**Results for films with (11-20) faces that contain silicon: work function and density of states near the Fermi level**

The table lists the work function and density of states near the Fermi level of 9 films with (11-20) faces that contain silicon. All values were calculated with LDA in CP2K 2026.2. Each crystal structure was first relaxed with PBE. The present values were calculated afterwards.

| crystal | crystal structure | film | work function (eV) | DOS within 0.2 eV of the Fermi level (states/eV per atom) |
|---|---|---|---|---|
| CoNiSi3Ge(11-20) | R3m | 5.8 Å | 4.921 | 0.650 |
| CdSiAs2(11-20) | R3m | 6.2 Å | 5.153 | 0.598 |
| Si3C(11-20) | P3m1 | 5.1 Å | 5.226 | 0.475 |
| CoNiSi4(11-20) | R-3m | 7.6 Å | 5.129 | 0.454 |
| VSiC2(11-20) | P3m1 | 4.7 Å | 4.853 | 0.402 |
| CaSi2(11-20) | CdI2 type | 7.8 Å | 4.081 | 0.383 |
| Si5Pb3(11-20) | R3m | 10.7 Å | 4.655 | 0.312 |
| CaAl2Si2(11-20) | P-3m1 | 6.2 Å | 4.287 | 0.282 |
| Si2GeC(11-20) | P3m1 | 3.5 Å | 4.615 | 0.111 |

The work function ranges from 4.081 eV for CaSi2(11-20) to 5.226 eV for Si3C(11-20). Crystals with a higher density of states near the Fermi level mostly have a larger work function as well. An exception appears with CoNiSi3Ge(11-20) and Si3C(11-20). With 0.650 states/eV per atom, CoNiSi3Ge(11-20) has the higher density of states near the Fermi level, while Si3C(11-20) has 0.475 states/eV per atom. The work function of CoNiSi3Ge(11-20), 4.921 eV, is smaller than the 5.226 eV of Si3C(11-20).